# The density and mean nearest-neighbour distance of crystals that contain arsenic

For 9 crystals that contain arsenic we tabulate the density and mean nearest-neighbour distance. These are computed results, obtained with rev-vdW-DF2 using CP2K 2026.2. Bear in mind that the mean atomic mass is a property of the formula alone and not an output of the calculations.

```
crystal     structure  density (g/cm³)  mean nearest-neighbour distance (Å)  mean atomic mass (u)
TaAs            P-62m           10.516                                 2.54                 127.9
AsI3            P-31m            4.961                                 2.90                 113.9
RuSbAs         Pmn2_1            8.318                                 2.54                  99.3
Sn3As4          Fd-3m            5.420                                 2.76                  93.7
As4PI            P4mm            5.162                                 2.56                  76.3
BAs       zinc blende            5.117                                 2.08                  42.9
B4As3N          P-43m            5.022                                 1.85                  35.3
B6AsP2N3         P31m            3.678                                 1.71                  20.3
B4AsN3          P-43m            4.262                                 1.70                  20.0
```

The density ranges from 3.678 g/cm³ for B6AsP2N3 up to 10.516 g/cm³ for TaAs. The mean atomic mass and the density tend to rise together: a higher mean atomic mass mostly goes with a higher density. The trend does not hold for AsI3 and As4PI. Although the mean atomic mass of AsI3 is higher (113.9 u against 76.3 u), its density of 4.961 g/cm³ is lower than the 5.162 g/cm³ of As4PI. AsI3 has heavier atoms than As4PI and is nonetheless the less dense of the two. This is explained fully by the volume per atom, 38.129 Å³ for AsI3 compared with 24.531 Å³ for As4PI, since density is mean atomic mass divided by that volume. Averaged over the 4 crystals that contain boron, the density is 4.520 g/cm³. For the remaining crystals it is 6.875 g/cm³.